Table of formation energy and mean nearest-neighbour distance for crystals that contain cobalt

This entry covers 15 crystals that contain cobalt. Their formation energy and mean nearest-neighbour distance were calculated with PET-OMat-S, using UPET 0.3.1. The mean atomic mass is not a calculated result. It follows from the formula.

```
crystal         structure  formation energy (eV/atom)  mean atomic mass (u)  mean nearest-neighbour distance (Å)
Co3C                 Pnma                       0.103                 47.20                                 1.94
Co3S4               Fd-3m                      -0.445                 43.58                                 2.16
VCo4Mo3Si4          P-43m                      -0.303                 57.24                                 2.38
LaCo2P2            I4/mmm                      -1.017                 63.74                                 2.40
Al2Co                Fddd                      -0.421                 37.63                                 2.42
Co4Pd                Immm                       0.043                 68.43                                 2.44
Mn4Fe3Co4Ni4Cu       I4mm                      -0.021                 57.58                                 2.45
Fe13Co3            P4/mmm                      -0.029                 56.42                                 2.46
AlFe2Co4Ge         P4/nmm                      -0.271                 55.88                                 2.46
Co6Pd               P-3m1                       0.048                 65.72                                 2.47
CaCo2Ge2           I4/mmm                      -0.466                 60.64                                 2.49
GaCoCuRu             P4mm                       0.062                 73.32                                 2.52
CoCuAg               P3m1                       0.279                 76.78                                 2.57
Co3Pt2Re3            Amm2                      -0.038                140.70                                 2.60
MgCo3Ni3Sn6          Cmm2                      -0.113                 83.80                                 2.66
```

MgCo3Ni3Sn6 has the largest mean nearest-neighbour distance in the table, at 2.66 Å. Co3C has the smallest, at 1.94 Å. Crystals with a higher mean atomic mass mostly have a larger mean nearest-neighbour distance as well. The tendency has exceptions. LaCo2P2 and AlFe2Co4Ge do not fit the tendency. The mean atomic mass is 63.74 u for LaCo2P2 and 55.88 u for AlFe2Co4Ge. The mean nearest-neighbour distance is 2.40 Å for LaCo2P2 and 2.46 Å for AlFe2Co4Ge, so the mean nearest-neighbour distance of LaCo2P2 is smaller. Co4Pd too goes against the tendency when set beside CaCo2Ge2. It has the higher mean atomic mass of the two, 68.43 u compared with 60.64 u for CaCo2Ge2. Its mean nearest-neighbour distance, 2.44 Å, is smaller than the 2.49 Å found for CaCo2Ge2.